## Films that contain sulfur: mean nearest-neighbour distance, minimum direct gap, ionisation energy and electron affinity

Using the unnamed code with PBE, we computed the mean nearest-neighbour distance, minimum direct gap, ionisation energy and electron affinity of 7 films that contain sulfur. The results are listed in the table.

| crystal | crystal structure | film | mean nearest-neighbour distance (Å) | minimum direct gap (eV) | ionisation energy (eV) | electron affinity (eV) |
|---|---|---|---|---|---|---|
| ZnCd3Se2S2(010) | Cm | 10.4 Å | 2.47 | 1.459 | 5.785 | 4.33 |
| Cd5Se4S(100) | Imm2 | 6.5 Å | 2.59 | 1.510 | 5.697 | 4.19 |
| Zn3CdS4(11-20) | – | 8 Å, S at the surface | 2.32 | 2.267 | 6.176 | 3.91 |
| Li3PSe2S2(100) | P-42_1m | 9.2 Å | 2.26 | 2.099 | 5.941 | 3.89 |
| Sn4PbTe2S3(11-20) | R3m | 4.3 Å | 2.75 | 1.229 | 4.675 | 3.46 |
| SnPbTeS(11-20) | R3m | 4.4 Å | 2.75 | 1.425 | 4.711 | 3.44 |
| NaBiS2(11-20) | R-3m | 16.3 Å | 2.71 | 1.615 | 4.903 | 3.31 |

I found that a higher ionisation energy usually went together with a smaller mean nearest-neighbour distance. Zn3CdS4(11-20) and Li3PSe2S2(100) went against this. With 6.176 eV, Zn3CdS4(11-20) had a higher ionisation energy than Li3PSe2S2(100), which had 5.941 eV. Even so, the mean nearest-neighbour distance of Zn3CdS4(11-20), 2.32 Å, was larger than that of Li3PSe2S2(100), 2.26 Å.